The maximum atomic spin moment and density given here for 9 crystals of space group Pmn2_1 are results of PBEsol calculations carried out with VASP.

```
crystal     max. spin moment of an atom (μB)  density (g/cm³)
NbIr2MoSi2                             0.396             12.2
FeBiI                                  1.849              9.2
GaFe2Sb                                2.014              8.6
CoRuSiGe                               0.441              8.3
Mn2GeB                                 1.818              7.4
FeCuSi2                                0.937              6.0
MnCu2SiS4                              4.103              3.9
Na2CoGeO4                              2.490              3.8
Li2AlFeO4                              3.887              3.2
```

A maximum atomic spin moment of 4.103 μB is calculated for MnCu2SiS4, the largest value in the table. The smallest, 0.396 μB, belongs to NbIr2MoSi2. A tendency is seen for the maximum atomic spin moment to be smaller in crystals whose density is higher. GaFe2Sb does not follow this tendency. Compared with FeCuSi2, it has the higher density (8.6 g/cm³ against 6.0 g/cm³), but the larger maximum atomic spin moment (2.014 μB against 0.937 μB).